### A table of change in volume per atom and distance to the site's neighbours for point defects in crystals that contain sulfur

Here we look at 14 point defects in crystals that contain sulfur. Their change in volume per atom and distance to the site's neighbours, given in the table, come from calculations with PET-OMat-S+D3(BJ) carried out in UPET.

| crystal | crystal structure | defect | change in volume (%) | mean distance to neighbours (Å) |
|---|---|---|---|---|
| Zn6SeS5 | P3m1 | 6.67% P | 0.40 | 2.281 |
| Bi2Te2S | R-3m | 25% Si | −1.45 | 2.954 |
| Al2SeS | P-6m2 | 25% P | −1.00 | 2.255 |
| W2SeS3 | P3m1 | 12.5% V | −1.00 | 2.364 |
| Sb2S3 | R-3m | As-doped, +1.5% biaxial strain in the (0001) plane, cell of 35 atoms | −0.23 | 2.856 |
| Li3PSeS3 | Cm | Br-doped, cell of 64 atoms | 0.17 | 2.550 |
| HfTiS4 | P-3m1 | 11.1% Sb | 0.43 | 2.559 |
| ZrHfSeS3 | P3m1 | Br-doped, cell of 24 atoms | 0.58 | 2.774 |
| MoSeS | P6_3mc | Br-doped, cell of 24 atoms | 1.42 | 2.585 |
| MgAl2Se2S2 | R-3m | Cl-doped, −2.4% biaxial strain in the (0001) plane, cell of 28 atoms | 2.06 | 2.461 |
| SrS3 | Aea2 | 12.5% Lu | −2.68 | 3.003 |
| ZnAg2SnS4 | I-42m | Se-doped, cell of 32 atoms | 0.83 | 2.576 |
| Hf2TiS6 | P-3m1 | 25% In | 0.51 | 2.597 |
| ZnCd2S3 | P3m1 | Ga-doped, cell of 24 atoms | 0.91 | 2.395 |

The change in volume per atom does not follow the distance to the site's neighbours in any obvious way here. The distance to the site's neighbours is largest for SrS3 with 12.5% Lu, at 3.003 Å, and smallest for Al2SeS with 25% P, at 2.255 Å. For the 7 crystals that contain selenium, the distance to the site's neighbours averages 2.467 Å, whereas the remaining crystals have a mean of 2.706 Å.